# Surface energy and band gap of films that contain oxygen

Each row of the table is one of 14 films that contain oxygen, and the columns give the surface energy and band gap. These values were obtained by calculation with PBE in CP2K.

```
crystal          crystal structure    film  surface energy (J/m²)  band gap (eV)
YBiO3(11-20)                  P3m1   5.6 Å                    0.7           2.27
NbInO4(001)                   P2/c  10.4 Å                    1.1           2.51
RuWO4(100)                    Cmmm   6.8 Å                    1.1           0.00
LiInO(110)                  P4/mmm   6.4 Å                    0.4           0.00
HfTaO4(11-20)                 R-3m   3.5 Å                    0.8           0.00
SrZrO3(100)                   Pnma   5.9 Å                    1.0           3.29
BaHgO2(11-20)                 R-3m   4.2 Å                    0.3           2.69
CuScO2(11-20)             P6_3/mmc   6.5 Å                    0.9           2.18
TaAlO4(010)                   Pbcn  17.1 Å                    1.2           3.20
KAlMo2O8(10-10)              P-3m1   9.7 Å                    1.9           0.60
HfO2(001)                 I4_1/amd   7.9 Å                    1.4           3.57
YCuTeO(11-20)                 P3m1   4.0 Å                    0.2           1.93
RuO2(001)                   rutile   7.7 Å                    1.7           0.00
Cu2O(111)                    Pn-3m   9.9 Å                    0.7           0.48
```

For surface energy, the table runs from 0.2 J/m² for YCuTeO(11-20) up to 1.9 J/m² for KAlMo2O8(10-10). It is worth checking whether surface energy and band gap are related. In this table they show no clear connection.